A look at lattice parameter b, lattice parameter c, density and band gap in crystals of space group Pmn2_1 that contain hydrogen

Calculations with r2SCAN in the unnamed plane-wave code give the lattice parameter b, lattice parameter c, density and band gap of 8 crystals of space group Pmn2_1 that contain hydrogen, collected in the table below.

| crystal | b (Å) | c (Å) | density (g/cm³) | band gap (eV) |
|---|---|---|---|---|
| LuHO2 | 4.782 | 5.3627 | 7.943 | 4.97 |
| InHO2 | 4.604 | 5.2945 | 6.115 | 2.54 |
| GaHO2 | 4.346 | 4.9046 | 5.411 | 4.09 |
| YHO2 | 4.858 | 5.4523 | 4.373 | 5.43 |
| MnHO2 | 4.470 | 5.2705 | 4.298 | 0.35 |
| AlHO2 | 4.225 | 4.7138 | 3.532 | 6.87 |
| BaCaH4 | 6.429 | 7.2620 | 3.305 | 2.90 |
| SrCaH4 | 6.128 | 7.0295 | 2.737 | 3.47 |

Ranking the crystals by lattice parameter b gives precisely the ranking by lattice parameter c. BaCaH4 tops the list for lattice parameter c with 7.2620 Å, while AlHO2 comes last with 4.7138 Å. Along AlHO2 4.7138 Å, GaHO2 4.9046 Å, InHO2 5.2945 Å, with a single element moving down its group, the lattice parameter c goes up without a break.